Computed values of volume per atom and maximum zone-centre phonon frequency without LO shift: crystals that contain tin

Values of volume per atom and maximum zone-centre phonon frequency without LO shift are given for 11 crystals that contain tin. All were calculated with LDA in SIESTA 5.4.2.

| crystal | volume per atom (Å³) | max. phonon at Γ, no LO shift (cm⁻¹) |
|---|---|---|
| Au3Sn (P-6m2) | 18.3 | 154.2 |
| SnSe (Cmcm) | 25.5 | 167.9 |
| CdSnPb (Fmmm) | 26.0 | 172.5 |
| NiPt2Sn (P4/mmm) | 14.7 | 210.7 |
| GeSn2Se6 (P-31m) | 24.1 | 254.2 |
| TiSnSe4 (P2/m) | 23.0 | 275.7 |
| SnSeS (P3m1) | 23.3 | 306.1 |
| SnS2 (Fd-3m) | 22.5 | 321.6 |
| TiSn2S6 (C2/m) | 20.4 | 349.7 |
| Sn2NCl (P-4m2) | 20.8 | 449.2 |
| Si3Sn (P3m1) | 23.0 | 467.9 |

No clear relation between maximum zone-centre phonon frequency without LO shift and volume per atom is seen in this table. The maximum zone-centre phonon frequency without LO shift is highest for Si3Sn (467.9 cm⁻¹) and lowest for Au3Sn (154.2 cm⁻¹).